Crystals of space group Cm and their mean nearest-neighbour distance, band gap and effective electron mass

The table lists the mean nearest-neighbour distance, band gap and effective electron mass of 20 crystals of space group Cm, as calculated with PBEsol in VASP 6.6.1.

| crystal | mean nearest-neighbour distance (Å) | band gap (eV) | electron mass (mₑ) |
|---|---|---|---|
| LaSc5Al2O12 | 1.9239 | 3.9 | 3.20 |
| Al2Ga3N5 | 1.9073 | 2.5 | 0.22 |
| Mg5PbTe2Se4 | 2.6289 | 1.8 | 0.55 |
| MnZnCd2Te4 | 2.6902 | 0.6 | 1.19 |
| HfAl2MoO8 | 1.8309 | 1.6 | 1.98 |
| NaLi2TaSe3S | 2.4360 | 2.7 | 1.45 |
| Zn2Pb3Se2S3 | 2.4808 | 1.0 | 0.41 |
| RbPTeH2O3 | 1.5830 | 2.8 | 0.60 |
| ZnCd6Te6S | 2.6793 | 0.6 | 0.06 |
| Al3In2Sb2As3 | 2.5429 | 0.6 | 0.05 |
| ZnBeHgTe3 | 2.5309 | 0.9 | 0.09 |
| AlGa2P2N | 2.0772 | 0.3 | 0.13 |
| YScAl4N6 | 1.9350 | 2.5 | 0.76 |
| MgZrAl4N6 | 1.9133 | 3.3 | 0.96 |
| AlIn4P5 | 2.4722 | 1.0 | 0.08 |
| Ta2BiPSe4O4 | 2.1175 | 1.4 | 0.54 |
| Y3AlN4 | 2.0813 | 1.7 | 0.31 |
| Al2GaIn2SbAs4 | 2.5078 | 0.4 | 0.03 |
| Lu2AlGaS5O | 2.2833 | 0.9 | 0.32 |
| Al2GaIn2As5 | 2.4859 | 0.5 | 0.04 |

Values of effective electron mass extend from 0.03 mₑ, calculated for Al2GaIn2SbAs4, up to 3.20 mₑ, calculated for LaSc5Al2O12. In most cases, the band gap is larger where the effective electron mass is larger. The tendency is not followed by MnZnCd2Te4 and Al2Ga3N5. Although the effective electron mass of MnZnCd2Te4 is larger (1.19 mₑ against 0.22 mₑ), its band gap is smaller than that of Al2Ga3N5 (0.6 eV against 2.5 eV).